Worked example: lattice parameter a, maximum zone-centre phonon frequency without LO shift and shear modulus of crystals with the rock-salt structure

The table lists the lattice parameter a, maximum zone-centre phonon frequency without LO shift and shear modulus of 9 crystals with the rock-salt structure. All values were calculated with rev-vdW-DF2 in CP2K.

| crystal | a (Å) | max. phonon at Γ, no LO shift (cm⁻¹) | shear modulus (GPa) |
|---|---|---|---|
| PbTe | 6.6019 | 31.92 | 24.73 |
| BaTe | 7.0369 | 95.33 | 17.69 |
| YSb | 6.1988 | 162.18 | 38.41 |
| YAs | 5.8123 | 183.42 | 54.15 |
| YN | 4.8977 | 185.51 | 124.44 |
| YP | 5.6551 | 248.29 | 63.20 |
| ScN | 4.4958 | 295.21 | 161.30 |
| ZrC | 4.6893 | 421.02 | 168.89 |
| ZrN | 4.5964 | 493.92 | 155.58 |

The maximum zone-centre phonon frequency without LO shift ranges from 31.92 cm⁻¹ for PbTe to 493.92 cm⁻¹ for ZrN. Sort the crystals by maximum zone-centre phonon frequency without LO shift. The lattice parameter a then mostly falls. So a higher maximum zone-centre phonon frequency without LO shift tends to mean a smaller lattice parameter a. BaTe has a higher maximum zone-centre phonon frequency without LO shift than PbTe (95.33 cm⁻¹ against 31.92 cm⁻¹). Yet its lattice parameter a is larger: 7.0369 Å against 6.6019 Å. Consider YN 185.51 cm⁻¹, YP 248.29 cm⁻¹, YAs 183.42 cm⁻¹, YSb 162.18 cm⁻¹. Only one element is replaced, each time by the next one down the group. The maximum zone-centre phonon frequency without LO shift neither rises nor falls all the way. The mean maximum zone-centre phonon frequency without LO shift is 324.88 cm⁻¹ for the 3 crystals that contain nitrogen. For the others it is 190.36 cm⁻¹.